## Computed density, volume per atom and bulk modulus, elemental crystals

Listed below are 8 elemental crystals with their density, volume per atom and bulk modulus. All values were calculated with r2SCAN, using the unnamed code.

\begin{tabular}{lrrr}
\hline
crystal & density (g/cm³) & volume per atom (Å³) & bulk modulus (GPa) \\
\hline
Tl (bcc) & 11.32 & 29.98 & 32 \\
Sb (Pm-3m) & 6.87 & 29.43 & 60 \\
Mg (R-3m) & 1.78 & 22.73 & 39 \\
Ga (Cmcm) & 6.38 & 18.16 & 56 \\
Ti (P6/mmm) & 4.66 & 17.06 & 118 \\
Si (I4\_1/amd) & 3.06 & 15.25 & 110 \\
Re (R-3m) & 20.82 & 14.85 & 388 \\
Co (Fd-3m) & 8.66 & 11.30 & 207 \\
\hline
\end{tabular}

Re has the highest bulk modulus in the table, at 388 GPa, and Tl the lowest, at 32 GPa. On the whole, the bulk modulus is lower where the volume per atom is larger. Sb goes against this. Its volume per atom is larger than that of Mg (29.43 Å³ against 22.73 Å³), yet its bulk modulus is higher (60 GPa against 39 GPa).